Results for tellurium vacancies: maximum shift of a host atom, gap between filled and empty levels and outward shift of the neighbours

The table lists the maximum shift of a host atom, gap between filled and empty levels and outward shift of the neighbours of 9 tellurium vacancies, calculated with PBEsol in VASP.

| crystal | crystal structure | defect | max. shift of a host atom (Å) | gap between filled and empty levels (eV) | mean outward shift of neighbours (Å) |
|---|---|---|---|---|---|
| ZnCd4Te4Se | R3m | Te vacancy (site 3 of 4), cell of 29 atoms | 0.743 | 0.615 | -0.42 |
| Zn3HgTe2Se2 | Pmm2 | Te vacancy (next to 2 Hg and 2 Zn), cell of 31 atoms | 0.879 | 0.955 | -0.22 |
| HfTe3 | – | Te vacancy (next to 4 Hf), sheet, cell of 31 atoms | 0.211 | 0.000 | 0.17 |
| GeSnTe2 | P4/mmm | Te vacancy (next to 2 Ge and 4 Sn), cell of 31 atoms | 0.271 | 0.000 | -0.15 |
| Cu3TeS3Cl | R3m | Te vacancy, cell of 31 atoms | 0.531 | 0.000 | -0.25 |
| MgZn5Te6 | Cm | Te vacancy (site 4 of 6), cell of 23 atoms | 0.919 | 1.322 | -0.08 |
| InTe | – | Te vacancy, sheet, cell of 35 atoms | 0.481 | 0.665 | -0.40 |
| GeSnTeSe | R3m | Te vacancy, cell of 27 atoms | 0.362 | 0.000 | 0.06 |
| MnZnTe2 | R3m | Te vacancy (next to 3 Mn and 1 Zn), cell of 27 atoms | 1.039 | 0.304 | -0.59 |

Crystals with a larger gap between filled and empty levels generally had a larger maximum shift of a host atom, although the trend was not strict. An exception was the Te vacancy in Zn3HgTe2Se2, whose gap between filled and empty levels of 0.955 eV exceeded the 0.304 eV of the Te vacancy in MnZnTe2, while its maximum shift of a host atom of 0.879 Å was smaller than the 1.039 Å of the Te vacancy in MnZnTe2. Among these crystals, the maximum shift of a host atom reached its maximum of 1.039 Å for the Te vacancy in MnZnTe2 and its minimum of 0.211 Å for the Te vacancy in HfTe3. Averaged over the 4 crystals that contain zinc, the maximum shift of a host atom was 0.895 Å, whereas the average over the rest was 0.371 Å.